# Mean nearest-neighbour distance and density of crystals that contain oxygen

Given below are mean nearest-neighbour distance and density of 11 crystals that contain oxygen, as calculated with MACE-MPA-0 using MACE. Mean atomic masses are taken from the formulas, not from the calculations.

| crystal | structure | mean nearest-neighbour distance (Å) | mean atomic mass (u) | density (g/cm³) |
|---|---|---|---|---|
| Ga2O3 | R-3c | 1.9492 | 37 | 6.25 |
| FeAl2O4 | spinel | 1.9537 | 25 | 4.10 |
| Ti2AgSbO6 | R3 | 1.9785 | 42 | 4.88 |
| LiMnPO4 | Fdd2 | 1.7139 | 22 | 3.33 |
| TeO2 | P2_12_12_1 | 1.9002 | 53 | 5.20 |
| GeSnO4 | P-6m2 | 1.7877 | 43 | 2.77 |
| Ba2CaB2O6 | C2/m | 1.7359 | 39 | 4.50 |
| CaIrSO2 | P4/mmm | 2.2245 | 59 | 6.45 |
| LaGdO3 | P3m1 | 2.3651 | 69 | 7.37 |
| LaCrO3 | R-3c | 2.0922 | 48 | 6.46 |
| Ba2TaFeO6 | P4/mmm | 2.1731 | 61 | 7.23 |

A larger mean nearest-neighbour distance mostly goes with a higher density here. Compare FeAl2O4 (mean nearest-neighbour distance 1.9537 Å, density 4.10 g/cm³) with TeO2 (mean nearest-neighbour distance 1.9002 Å, density 5.20 g/cm³). FeAl2O4 has the larger mean nearest-neighbour distance, yet the lower density. The largest mean nearest-neighbour distance is found for LaGdO3 (2.3651 Å), the smallest for LiMnPO4 (1.7139 Å).